**A comparison of minimum direct gaps for crystals that contain silicon**

In the following table I have gathered the minimum direct gaps of 16 crystals that contain silicon, which were obtained from HSEsol calculations carried out in VASP. Before these calculations, the structures of the crystals had been relaxed with a different method, PBEsol. The mean atomic mass is included for comparison, and it is obtained from the chemical formula rather than from the calculations.

| crystal | structure | minimum direct gap (eV) | mean atomic mass (u) |
|---|---|---|---|
| Mg2SiS4 | spinel | 2.193 | 29.3 |
| Mg2SiO4 | spinel | 6.841 | 20.1 |
| TiSiO4 | F-43m | 6.093 | 23.3 |
| SiO2 | C222_1 | 7.414 | 20.0 |
| TiSiC2 | P-4m2 | 1.541 | 25.0 |
| Si2Ge3Sn | Imm2 | 1.112 | 65.5 |
| ZnSiAsP | P3m1 | 0.313 | 49.8 |
| ZrSi5Ge6 | P3m1 | 1.041 | 55.6 |
| SiO2 | Pbcn | 7.655 | 20.0 |
| Si3GeO8 | Cmmm | 5.752 | 23.7 |
| Lu2HfSiO7 | Cm | 6.150 | 60.8 |
| Si5Ge3 | P3m1 | 1.171 | 44.8 |
| Si3Ge7 | R3m | 1.218 | 59.3 |
| Si3Ge3N8 | P-6 | 4.617 | 29.6 |
| CrSi2 | P6_422 | 1.588 | 36.1 |
| SiGeSn2 | R3m | 0.486 | 84.5 |

In most cases, the crystals with a higher mean atomic mass are the ones whose minimum direct gap is smaller, so the two properties tend to change in opposite directions. Not all crystals fit this pattern, as the case of Lu2HfSiO7 and TiSiC2 shows: the mean atomic mass of Lu2HfSiO7 is higher (60.8 u against 25.0 u), while its minimum direct gap is larger (6.150 eV against 1.541 eV).

Taking only the 6 crystals that contain oxygen, the mean minimum direct gap is 6.651 eV, while for the remaining crystals it is 1.528 eV. The two ends of the range of minimum direct gap are SiO2 (Pbcn), with the largest minimum direct gap of 7.655 eV, and ZnSiAsP, with the smallest minimum direct gap of 0.313 eV.